The table below lists the calculated distance to the site's neighbours, maximum gap near the Fermi level, change in volume per atom and substitution energy of 11 titanium-doped crystals. All values were obtained with PBE in VASP 6.6.1.

```
crystal   crystal structure                                                                defect  mean distance to neighbours (Å)  max. gap near the Fermi level (eV)  change in volume (%)  substitution energy (eV)
ScAlMgO4                R3m  Ti-doped, +0.5% biaxial strain in the (0001) plane, cell of 28 atoms                            1.991                                 3.7                 1.305                     1.345
VCu3S4                P-43m                                            Ti-doped, cell of 32 atoms                            2.282                                 1.0                 1.151                    -0.353
NaCrSe2                R-3m                                            Ti-doped, cell of 28 atoms                            2.629                                 0.7                 0.786                    -1.187
NbFeSb         half-Heusler                                            Ti-doped, cell of 24 atoms                            2.601                                 0.5                -0.180                    -0.114
Sb2O5                  C2/c                                            Ti-doped, cell of 28 atoms                            2.020                                 1.0                -0.380                    -3.776
LuYO3                  P3m1                                            Ti-doped, cell of 30 atoms                            2.408                                 3.4                -0.516                     2.643
YAlO3                  Imma                                            Ti-doped, cell of 40 atoms                            2.132                                 2.8                -0.681                     3.294
KNbO3                   R3m                                            Ti-doped, cell of 35 atoms                            1.873                                 2.3                -0.973                     1.545
In2CdO4              spinel                                            Ti-doped, cell of 28 atoms                            2.025                                 1.1                -1.052                    -3.414
ZrSiO4                I-4m2   Ti-doped, −3.6% biaxial strain in the (001) plane, cell of 30 atoms                            1.871                                 2.5                -1.640                     0.237
HfO2               P4_2/nmc                                            Ti-doped, cell of 24 atoms                            1.889                                 3.5                -2.152                     1.700
```

In general, the maximum gap near the Fermi level is larger where the substitution energy is higher, although the trend is not strict. An exception is Ti-doped NbFeSb: its substitution energy is higher than that of Ti-doped In2CdO4 (-0.114 eV against -3.414 eV), yet its maximum gap near the Fermi level is smaller (0.5 eV against 1.1 eV).

The same kind of exception also appears for Ti-doped YAlO3 and Ti-doped ScAlMgO4, where the higher substitution energy belongs to Ti-doped YAlO3 (3.294 eV against 1.345 eV) and yet the maximum gap near the Fermi level of Ti-doped YAlO3 is smaller, at 2.8 eV compared with 3.7 eV for Ti-doped ScAlMgO4. The values of the maximum gap near the Fermi level span from 0.5 eV, found for Ti-doped NbFeSb, to 3.7 eV, found for Ti-doped ScAlMgO4. For the 8 crystals that contain oxygen, the mean maximum gap near the Fermi level comes to 2.5 eV, against 0.7 eV for all others. The defects are neutral, and their energies refer to atoms exchanged with the pure elements.